The following table gives calculated maximum atomic spin moments for 17 crystals that contain copper. The calculations used PBEsol and were carried out with SIESTA. Prior to these calculations, all structures had been relaxed using PBE. Mean atomic masses are included for reference. They follow from the formula of each crystal.

| crystal | max. spin moment of an atom (μB) | mean atomic mass (u) |
|---|---|---|
| NiCu3Pt2 (P-3m1) | 0.721 | 107 |
| Co2Ni2CuPd3 (Pmm2) | 1.846 | 77 |
| Ba2CuS3 (P-6) | 0.000 | 72 |
| CoCu6Ag (P4/mmm) | 1.337 | 69 |
| Co4CuRu (C2/m) | 1.518 | 67 |
| CuSn3O4 (P4/mmm) | 0.000 | 60 |
| Co5Cu (Cm) | 1.631 | 60 |
| Co7Cu (P4/mmm) | 1.648 | 60 |
| Mn4FeCo4Ni4Cu3 (I4mm) | 2.824 | 59 |
| Fe2NiCu (P4/mmm) | 2.648 | 58 |
| Fe4CoNi2Cu (P4/mmm) | 2.634 | 58 |
| Ti4CoNiCu2 (P2_1/m) | 1.010 | 55 |
| Mn3CuN (P-4m2) | 2.782 | 48 |
| Mn3Al6NiCu2 (P2/m) | 2.131 | 43 |
| CdCu2SiO4 (P-3m1) | 0.000 | 41 |
| CoCuO2 (P4/mmm) | 2.324 | 39 |
| YTi4Cu3O12 (Im-3) | 0.000 | 33 |

The 3 crystals that contain iron have a mean maximum atomic spin moment of 2.702 μB, compared with 1.211 μB for the others. No systematic connection between the maximum atomic spin moment and the mean atomic mass is apparent in these data.